Crystals that contain yttrium, with calculated densities

The following 7 crystals that contain yttrium were calculated with LDA in VASP 6.6.1, and the table reports their densities. Unlike the other columns, the mean atomic mass is obtained from the formula rather than from the calculations.

| crystal | structure | density (g/cm³) | mean atomic mass (u) |
|---|---|---|---|
| RbK2YCl6 | Fm-3m | 2.30 | 47 |
| YNi2P2 | I4/mmm | 6.69 | 54 |
| KYSe2 | P4/mmm | 4.65 | 71 |
| YRh | CsCl type | 8.44 | 96 |
| YHg | CsCl type | 10.06 | 145 |
| YHg2 | P6/mmm | 12.11 | 163 |
| YPt3 | Cu3Au type | 17.03 | 169 |

A higher mean atomic mass usually goes with a higher density in this table. The trend does not hold for KYSe2 and YNi2P2. Although the mean atomic mass of KYSe2 is higher (71 u compared with 54 u), its density of 4.65 g/cm³ is lower than the 6.69 g/cm³ of YNi2P2.

The lower density of KYSe2 compared with YNi2P2, despite its heavier atoms, follows from the volume per atom: 25.5 Å³ for KYSe2 against 13.3 Å³ for YNi2P2. As density equals mean atomic mass over volume per atom, this fully explains the result. Of all entries, YPt3 shows the highest density (17.03 g/cm³). At the other end stands RbK2YCl6, with 2.30 g/cm³.